The table that follows reports the bulk modulus, longitudinal speed of sound and Young's modulus of 12 crystals of three elements, each calculated with MACE-MPA-0 in MACE.

| crystal | structure | bulk modulus (GPa) | longitudinal speed of sound (km/s) | Young's modulus (GPa) |
|---|---|---|---|---|
| CdCoSe2 | Cm | 35 | 2.908 | 26.34 |
| Ir2RuSi6 | P-3m1 | 181 | 5.062 | 39.65 |
| In6As5P | Cm | 55 | 4.032 | 57.86 |
| Mg2ZnS3 | P3m1 | 60 | 5.837 | 59.37 |
| Pd4Se5S3 | R3 | 70 | 3.902 | 60.48 |
| LuVIn | Fmm2 | 60 | 3.318 | 70.93 |
| ZnSiO3 | R-3c | 106 | 6.089 | 98.64 |
| V3Al3N8 | P-6 | 135 | 7.626 | 104.75 |
| CrBiO3 | R32 | 145 | 5.109 | 111.05 |
| MgZnO2 | P-4m2 | 120 | 6.576 | 116.98 |
| MgZrN2 | P3m1 | 151 | 7.228 | 171.65 |
| MnCo6Pt | Fm-3m | 170 | 5.320 | 244.44 |

The values of the longitudinal speed of sound span from 2.908 km/s, found for CdCoSe2, to 7.626 km/s, found for V3Al3N8. In general, the Young's modulus is higher where the longitudinal speed of sound is higher, although the trend is not strict. The trend does not hold for V3Al3N8 and MnCo6Pt. Although the longitudinal speed of sound of V3Al3N8, 7.626 km/s, is higher than that of MnCo6Pt, 5.320 km/s, its Young's modulus is lower, at 104.75 GPa against 244.44 GPa.